Computed formation energies of crystals that contain indium

What you see in the table are the formation energies of 11 crystals that contain indium, calculated with PBE using GPAW. The column with the mean atomic mass needs no calculation at all. You can read it off the formula.

```
crystal,structure,formation energy (eV/atom),mean atomic mass (u)
InCu2BiSb2,R3m,0.061,116
AlIn5As2N4,Cm,0.000,67
In3Ag4Sn,Pmm2,-0.010,112
In3Au3Sb2,Pmm2,-0.063,147
In8Sb3P5,Pm,-0.161,90
Ga3In3TeSe5,Pm,-0.372,90
Sc3GaIn2N6,P3m1,-0.847,43
Y3In2N5,Immm,-0.909,57
YScInN3,P3m1,-1.064,48
AlInO3,P6_3/mmc,-2.226,38
BaSrTaInO6,I4/mmm,-2.573,62
```

Roughly speaking, the crystals that have the higher mean atomic mass are also the ones with the higher formation energy, though there are exceptions. One pair that breaks the pattern is BaSrTaInO6 and Sc3GaIn2N6. The mean atomic mass of BaSrTaInO6 is 62 u and that of Sc3GaIn2N6 is 43 u, yet the formation energy of BaSrTaInO6, -2.573 eV/atom, is lower than the -0.847 eV/atom of Sc3GaIn2N6. The formation energy is highest for InCu2BiSb2 (0.061 eV/atom) and lowest for BaSrTaInO6 (-2.573 eV/atom).